## Computed minimum direct gap and formation energy for crystals that contain mercury

The following table summarizes the minimum direct gap and formation energy of 9 crystals that contain mercury, as calculated with VASP at the PBEsol level. Unlike the other columns, the mean atomic mass is determined by the composition alone and was not calculated.

| crystal | structure | minimum direct gap (eV) | mean atomic mass (u) | formation energy (eV/atom) |
|---|---|---|---|---|
| Hg3Pb2Te5 | I-4m2 | 0.50 | 165.4 | −0.1052 |
| Mg2Zn2HgSe5 | I-4m2 | 0.89 | 77.5 | −0.7766 |
| Cd5HgS6 | P3m1 | 0.61 | 79.6 | −0.5446 |
| Hg3Pb2Se5 | I-4m2 | 0.37 | 141.1 | −0.2133 |
| Hg3Pb2S5 | I-4m2 | 0.56 | 117.6 | −0.2064 |
| HgPb2SeS2 | P3m1 | 0.48 | 126.3 | −0.3724 |
| BeCd2HgS4 | Pmm2 | 0.89 | 70.3 | −0.5751 |
| Mg3HgSe4 | P-43m | 1.33 | 73.7 | −0.9535 |
| Mg2ZnHgTe3S | Pmm2 | 0.61 | 91.2 | −0.6096 |

In most cases, the mean atomic mass is lower where the minimum direct gap is larger. A deviation is observed for Hg3Pb2Te5 compared with Hg3Pb2Se5. Its minimum direct gap is larger (0.50 eV against 0.37 eV), but its mean atomic mass (165.4 u) is higher than that of Hg3Pb2Se5 (141.1 u). Of all entries, Mg3HgSe4 shows the largest minimum direct gap (1.33 eV) and Hg3Pb2Se5 the smallest (0.37 eV). No monotonic trend in the minimum direct gap is observed down the group in the series Hg3Pb2S5 0.56 eV, Hg3Pb2Se5 0.37 eV, Hg3Pb2Te5 0.50 eV.

These calculations do not reveal whether each of the crystals can be produced. Several of them have so far been described only on paper.